# Computed electron affinity, ionisation energy and band gap in films with (001) faces

Here you find 7 films with (001) faces with their electron affinity, ionisation energy and band gap, all calculated with PW91 using SIESTA 5.4.2. For the structures themselves I relied on a prior relaxation with PBE.

| crystal | crystal structure | film | electron affinity (eV) | ionisation energy (eV) | band gap (eV) |
|---|---|---|---|---|---|
| ZnP2O6(001) | C2/c | 9.5 Å | 4.650 | 7.126 | 2.476 |
| Nb3N5(001) | Cmcm | 10.3 Å | 3.761 | 4.614 | 0.853 |
| LiAlO2(001) | P4_12_12 | 9.4 Å | 2.592 | 6.391 | 3.799 |
| AgReO4(001) | I4_1/a | 14.5 Å | 4.969 | 7.408 | 2.439 |
| ScN(001) | rock salt | 6.8 Å | 3.088 | 3.264 | 0.176 |
| ZnWO4(001) | P2/c | 7.5 Å | 4.678 | 7.377 | 2.699 |
| Ta3N5(001) | Cmcm | 15.5 Å | 3.548 | 4.697 | 1.149 |

A larger electron affinity tends to come with a higher ionisation energy here, although the pattern is not strict. Compare Nb3N5(001) with LiAlO2(001): with electron affinity values of 3.761 eV and 2.592 eV, the electron affinity of Nb3N5(001) is larger. Its ionisation energy, however, is lower, at 4.614 eV against 6.391 eV.